The table below lists the volume per atom and density of 14 elemental crystals, all calculated with revPBE in VASP.

| crystal | structure | volume per atom (Å³) | density (g/cm³) |
|---|---|---|---|
| Be | bcc | 8.0 | 1.9 |
| Al | P6_3/mmc | 16.8 | 2.7 |
| Ru | Pm-3m | 16.0 | 10.5 |
| B | P6/mmm | 6.8 | 2.7 |
| Sn | Immm | 28.6 | 6.9 |
| Ni | P6/mmm | 11.4 | 8.6 |
| Pd | fcc | 15.7 | 11.3 |
| Bi | bcc | 32.2 | 10.8 |
| Pb | fcc | 32.7 | 10.5 |
| Se | P6_3/mmc | 23.3 | 5.6 |
| C | fcc | 7.4 | 2.7 |
| Cu | diamond | 20.0 | 5.3 |
| Ca | fcc | 43.9 | 1.5 |
| Tl | P6/mmm | 33.3 | 10.2 |

For the crystals at hand, the density does not follow the volume per atom in any recognisable way. To obtain a density, one divides the mean atomic mass by the volume per atom. If the mass is given in u and the volume in Å³, the factor 1.6605 converts the result to g/cm³.